Below are longitudinal speed of sound and elastic constant C13 of 10 crystals of space group P3m1. All values come from PBE calculations run in the unnamed code.

| crystal | longitudinal speed of sound (km/s) | C13 (GPa) |
|---|---|---|
| AlBPN | 10.37 | 55.08 |
| MgGeN2 | 7.23 | 58.95 |
| InBPN | 6.67 | 49.26 |
| AlIn2N3 | 6.20 | 78.10 |
| ZnHgO2 | 3.84 | 82.12 |
| In2SbP | 3.81 | 23.55 |
| Zn2Hg2SeS3 | 3.65 | 36.83 |
| Cd2TeS | 3.40 | 28.39 |
| CsInWMoO8 | 3.09 | 9.65 |
| Hg6TeSe5 | 2.77 | 26.64 |

As a rule, though not without exceptions, a crystal with a higher elastic constant C13 also has a higher longitudinal speed of sound. The comparison between ZnHgO2 and AlBPN breaks the pattern. The elastic constant C13 is 82.12 GPa for ZnHgO2 and 55.08 GPa for AlBPN, but the longitudinal speed of sound of ZnHgO2, 3.84 km/s, is lower than the 10.37 km/s found for AlBPN. Of all entries, AlBPN has the highest longitudinal speed of sound at 10.37 km/s, while Hg6TeSe5 has the lowest at 2.77 km/s.